Crystals that contain sulfur: calculated effective electron mass and effective hole mass

The table lists the effective electron mass and effective hole mass of 7 crystals that contain sulfur, calculated with LDA in PySCF. Before these calculations, all structures had been relaxed with rVV10. The mean atomic mass requires no calculation beyond the formula itself.

| crystal | structure | electron mass (mₑ) | hole mass (mₑ) | mean atomic mass (u) |
|---|---|---|---|---|
| WMo3S8 | P-6m2 | 0.66 | 0.79 | 60.7 |
| Si4Sn4Te9S3 | P1 | 0.47 | 0.68 | 91.6 |
| Sn4TeSeS2 | Pm | 0.35 | 0.62 | 93.2 |
| Pb4TeSeS2 | Pm | 0.23 | 0.20 | 137.4 |
| InGeSb3S7 | P3m1 | 0.23 | 0.73 | 64.8 |
| GeBi3SbS7 | P3m1 | 0.22 | 0.34 | 87.1 |
| GeBiSb3S7 | P3m1 | 0.20 | 0.33 | 72.6 |

- Of all entries, WMo3S8 has the largest effective hole mass, 0.79 mₑ, and Pb4TeSeS2 the smallest, 0.20 mₑ.
- Most crystals with a larger effective hole mass also show a larger effective electron mass, although the pattern is not strict.
- InGeSb3S7 has a larger effective hole mass than Sn4TeSeS2 (0.73 mₑ against 0.62 mₑ), yet its effective electron mass is smaller: 0.23 mₑ against 0.35 mₑ.